Here we list 13 crystals of two elements together with their band gaps. The values are results of r2SCAN0 calculations that we run in VASP 6.6.1. A relaxation with r2SCAN provides the crystal structures for these calculations. The mean atomic mass is not a calculated result. It follows from the formula.

```
crystal,band gap (eV),mean atomic mass (u)
AlN (P6_3/mmc),5.8,20.49
MgS (NiAs type),5.6,28.18
FeF2 (P4_2/mnm),4.7,31.28
SnO2 (I4_1/amd),4.5,50.24
ZnS (zinc blende),4.5,48.72
GaN (wurtzite),4.2,41.87
V2O5 (Pbam),3.5,25.98
AlS (Pnnm),3.4,29.52
CdS (zinc blende),3.1,72.23
SnS (Cmcm),1.5,75.38
Si3Sn (Fmm2),1.4,50.74
SnTe (rock salt),0.9,123.16
HgTe (zinc blende),0.4,164.09
```

In most cases, a larger band gap goes together with a lower mean atomic mass. One departure is seen for SnO2, whose band gap of 4.5 eV is larger than the 3.4 eV of AlS, while its mean atomic mass of 50.24 u is higher than the 29.52 u of AlS. FeF2 and V2O5 likewise go against it. With 4.7 eV, FeF2 has a larger band gap than V2O5 with 3.5 eV, yet the mean atomic mass of FeF2 (31.28 u) is higher than that of V2O5 (25.98 u).